Overview of the calculated lattice parameter a and formation energy of crystals with the Heusler structure

For 10 crystals with the Heusler structure, the lattice parameter a and formation energy were calculated with r2SCAN. The calculations were performed with the unnamed code, and the results are collected in the table.

| crystal | a (Å) | formation energy (eV/atom) |
|---|---|---|
| Ta2InMo | 6.598 | 0.198 |
| LiIn2Ge | 7.054 | 0.011 |
| Ta2GaMo | 6.418 | -0.035 |
| TiFe2Sn | 5.990 | -0.073 |
| Al2FeCo | 5.665 | -0.338 |
| Ac2ZnPb | 8.106 | -0.441 |
| Ac2ZnGe | 7.796 | -0.463 |
| Ac2ZnSn | 8.034 | -0.492 |
| Ti2PtMo | 6.258 | -0.709 |
| TiRu2Si | 5.960 | -0.974 |

A systematic dependence of the lattice parameter a on the formation energy cannot be identified from these data. A monotonic increase of the lattice parameter a is found down the group in the series Ac2ZnGe 7.796 Å, Ac2ZnSn 8.034 Å, Ac2ZnPb 8.106 Å.